### Change in volume per atom, distance to the site's neighbours and substitution energy of antimony-doped crystals

VASP 6.6.1 was used with PBEsol for all entries. The table holds change in volume per atom, distance to the site's neighbours and substitution energy. It covers 7 antimony-doped crystals.

```
crystal	crystal structure	defect	change in volume (%)	mean distance to neighbours (Å)	substitution energy (eV)
ZnCd2HgTe4	P3m1	Sb-doped, cell of 32 atoms	-0.42	2.682	0.9
Si7Sn	I-42m	Sb-doped, cell of 32 atoms	-0.29	2.600	0.4
Cu3AsSe4	I-42m	Sb-doped, cell of 32 atoms	1.35	2.604	-0.2
Cs2PtH6	Fm-3m	Sb-doped, cell of 36 atoms	1.38	1.927	4.9
RuO2	P4_2/mnm	Sb-doped, cell of 24 atoms	2.21	2.018	-0.7
SiSn	R-3m	Sb-doped, cell of 28 atoms	2.44	2.806	0.1
NiSi2	fluorite	Sb-doped, cell of 24 atoms	4.30	2.459	1.8
```

Sort the crystals by distance to the site's neighbours. The change in volume per atom then shows no clear order. Among these crystals, Sb-doped NiSi2 has the largest change in volume per atom. Sb-doped ZnCd2HgTe4 has the smallest one. The defects are neutral. Their energies refer to atoms exchanged with the pure elements.